The table lists the mean nearest-neighbour distance, formation energy and density of 8 crystals of space group C2 that contain phosphorus. All values were calculated with r2SCAN in the unnamed plane-wave code.

\begin{tabular}{lrrr}
\hline
crystal & mean nearest-neighbour distance (Å) & formation energy (eV/atom) & density (g/cm³) \\
\hline
Hg2Ge2Sb3P & 2.5265 & 0.0737 & 6.75 \\
AlGa2In3Sb4P2 & 2.5819 & -0.2732 & 5.10 \\
Cd2Sn2AsP3 & 2.5484 & -0.1839 & 4.99 \\
Cd2Ge2AsP3 & 2.4052 & -0.1640 & 4.83 \\
Cd2SiGeAs2P2 & 2.3781 & -0.2003 & 4.81 \\
Cd2Si2AsP3 & 2.3448 & -0.2666 & 4.26 \\
AlGa2In3P6 & 2.4258 & -0.4645 & 4.21 \\
Cu3Si2GeP6 & 2.2618 & -0.1747 & 3.91 \\
\hline
\end{tabular}

The mean nearest-neighbour distance ranges from 2.2618 Å for Cu3Si2GeP6 to 2.5819 Å for AlGa2In3Sb4P2. The mean nearest-neighbour distance tends to be larger in crystals whose density is higher. Cd2SiGeAs2P2 and AlGa2In3P6 go against this tendency. The density of Cd2SiGeAs2P2 is higher (4.81 g/cm³ against 4.21 g/cm³), yet its mean nearest-neighbour distance is smaller (2.3781 Å against 2.4258 Å). Replacing one element by the next in its group raises the mean nearest-neighbour distance each time: Cd2Si2AsP3 2.3448 Å, Cd2Ge2AsP3 2.4052 Å, Cd2Sn2AsP3 2.5484 Å.